**Results for selenium-doped crystals: distance to the site's neighbours, density of states near the Fermi level, change in volume per atom and substitution energy**

The table below lists the distance to the site's neighbours, density of states near the Fermi level, change in volume per atom and substitution energy of 10 selenium-doped crystals, as calculated with PBEsol in the unnamed code.

| crystal | crystal structure | defect | mean distance to neighbours (Å) | DOS within 0.4 eV of the Fermi level (states/eV per atom) | change in volume (%) | substitution energy (eV) |
|---|---|---|---|---|---|---|
| Ta2W2CN3 | P3m1 | Se-doped, cell of 32 atoms | 2.3777 | 0.28 | 4.0 | 4.8 |
| W2MoN3 | P-6m2 | Se-doped, +2% biaxial strain in the (0001) plane, cell of 24 atoms | 2.4042 | 0.51 | 2.8 | 4.2 |
| Ta2F | Fmmm | Se-doped, cell of 36 atoms | 2.3750 | 0.67 | 1.7 | 2.4 |
| MgPt5P | P4/mmm | Se-doped, cell of 28 atoms | 2.4941 | 0.38 | 1.4 | 2.1 |
| Zr2S | CdI2 type | Se-doped, cell of 27 atoms | 2.6052 | 0.56 | 1.0 | 1.2 |
| Nb4As3P | Cm | Se-doped, cell of 48 atoms | 2.5901 | 0.28 | 0.4 | 0.6 |
| PdTe2 | CdI2 type | Se-doped, cell of 54 atoms | 2.5904 | 0.47 | -0.5 | 0.1 |
| Pt3Te4 | R-3m | Se-doped, cell of 28 atoms | 2.5747 | 0.33 | -0.8 | 0.1 |
| Ca4In2N | I4_1/amd | Se-doped, cell of 28 atoms | 2.7445 | 0.30 | 5.6 | -0.3 |
| Th3YP8 | Pm | Se-doped, cell of 24 atoms | 2.9807 | 0.25 | 1.2 | -1.5 |

In general, a higher substitution energy goes along with a smaller distance to the site's neighbours in these crystals, with some exceptions. A counterexample appears with Se-doped Zr2S and Se-doped Pt3Te4: with 1.2 eV against 0.1 eV, Se-doped Zr2S has the higher substitution energy, and still its distance to the site's neighbours is larger, at 2.6052 Å compared with 2.5747 Å. The largest distance to the site's neighbours in this set belongs to Se-doped Th3YP8 (2.9807 Å), and the smallest distance to the site's neighbours belongs to Se-doped Ta2F (2.3750 Å). Here the defects carry no charge, and their energies are stated relative to exchanging atoms with the pure elements.